## Worked example with crystals that contain niobium: density, maximum zone-centre phonon frequency without LO shift, mean nearest-neighbour distance and minimum optical phonon frequency

Below you will find 9 crystals that contain niobium. Their density, maximum zone-centre phonon frequency without LO shift, mean nearest-neighbour distance and minimum optical phonon frequency were calculated with optB88-vdW, and CP2K 2026.2 was the program used.

| crystal | structure | density (g/cm³) | max. phonon at Γ, no LO shift (cm⁻¹) | mean nearest-neighbour distance (Å) | min. optical phonon at Γ (cm⁻¹) |
|---|---|---|---|---|---|
| NbWSeS3 | P3m1 | 6.34 | 408.3 | 2.4776 | 24 |
| NbAu2 | I4/mmm | 15.07 | 185.0 | 2.8636 | 125 |
| KNbO3 | R3m | 4.51 | 573.5 | 2.0919 | 180 |
| NbP | I4_1md | 6.35 | 384.5 | 2.5522 | 176 |
| NbRu3 | Cu3Au type | 10.99 | 195.5 | 2.7657 | 130 |
| NbWSe2S2 | P3m1 | 6.74 | 389.7 | 2.5022 | 22 |
| NbTe2 | R3m | 6.74 | 225.1 | 2.8428 | 93 |
| NbN | NiAs type | 8.24 | 585.5 | 2.2189 | 171 |
| KNbO3 | Amm2 | 4.53 | 575.4 | 2.0873 | -69 |

The largest mean nearest-neighbour distance belongs to NbAu2, at 2.8636 Å. At the other end sits KNbO3 (Amm2), whose mean nearest-neighbour distance of 2.0873 Å is the smallest in the table. One trend stands out: when the mean nearest-neighbour distance is larger, the maximum zone-centre phonon frequency without LO shift is in most cases lower. Exceptions do occur, such as NbTe2 compared with NbRu3. With 2.8428 Å against 2.7657 Å, NbTe2 has the larger mean nearest-neighbour distance, but its maximum zone-centre phonon frequency without LO shift (225.1 cm⁻¹) is higher than that of NbRu3 (195.5 cm⁻¹). In this table, a negative phonon frequency stands for an imaginary frequency. An imaginary frequency tells us that the structure is not stable in this form.